We calculated the density of states near the Fermi level, work function and mean nearest-neighbour distance of 6 films with (001) faces that contain boron with r2SCAN, running the calculations in the unnamed code. The table gathers the results.

| crystal | crystal structure | film | DOS within 0.2 eV of the Fermi level (states/eV per atom) | work function (eV) | mean nearest-neighbour distance (Å) |
|---|---|---|---|---|---|
| LaNiBN(001) | P4/nmm | 7.4 Å | 0.56 | 1.947 | 1.92 |
| ThB12(001) | Fm-3m | 7.6 Å | 0.38 | 4.968 | 1.76 |
| Co2MoB4(001) | – | 12 Å, Co at the surface | 0.36 | 5.062 | 1.92 |
| CoRuMoB4(001) | – | 12 Å, Ru at the surface | 0.32 | 5.066 | 1.96 |
| NbB(001) | Cmcm | 6.3 Å | 0.31 | 3.519 | 2.05 |
| ThRu2B2(001) | Fddd | 5.0 Å | 0.28 | 3.132 | 2.16 |

As a rough rule, crystals with a larger mean nearest-neighbour distance tend to have a lower density of states near the Fermi level. LaNiBN(001) and ThB12(001) run against this tendency. LaNiBN(001) has the larger mean nearest-neighbour distance of the two (1.92 Å and 1.76 Å), while its density of states near the Fermi level is higher (0.56 states/eV per atom and 0.38 states/eV per atom). The highest density of states near the Fermi level belongs to LaNiBN(001) (0.56 states/eV per atom), the lowest to ThRu2B2(001) (0.28 states/eV per atom).